The table lists density and mean nearest-neighbour distance for 15 crystals that contain antimony, calculated at the PBEsol level with SIESTA 5.4.2.

\begin{tabular}{lrrr}
\hline
crystal & structure & density (g/cm³) & mean nearest-neighbour distance (Å) \\
\hline
ZnPbSbP & I2\_12\_12\_1 & 6.25 & 2.53 \\
Ni3Sn2BiSb & Pm & 9.50 & 2.60 \\
SiGe5Sb8 & Pm & 5.31 & 2.67 \\
In4BiSb3 & Cm & 5.97 & 2.85 \\
GaInSb2 & Pmn2\_1 & 5.55 & 2.70 \\
Ga2InSbN2 & Imm2 & 6.48 & 2.16 \\
InAlSb2 & P3m1 & 4.97 & 2.72 \\
Zn2CdSb2 & P-3m1 & 7.04 & 2.75 \\
Li3Sb & Fm-3m & 3.43 & 2.82 \\
AlGa3Sb2N2 & Cm & 5.77 & 2.15 \\
Al2In4B2Sb7As & Amm2 & 5.38 & 2.49 \\
Ga2SbP & R3m & 4.93 & 2.45 \\
AlGa5SbN5 & Cm & 5.57 & 1.99 \\
Pb5Sb & R32 & 10.59 & 3.47 \\
Mg6BiSbAs2 & Fmm2 & 3.84 & 2.75 \\
\hline
\end{tabular}

No clear trend links the mean nearest-neighbour distance to the density for these crystals. Extremes of density: Pb5Sb at 10.59 g/cm³ and Li3Sb at 3.43 g/cm³.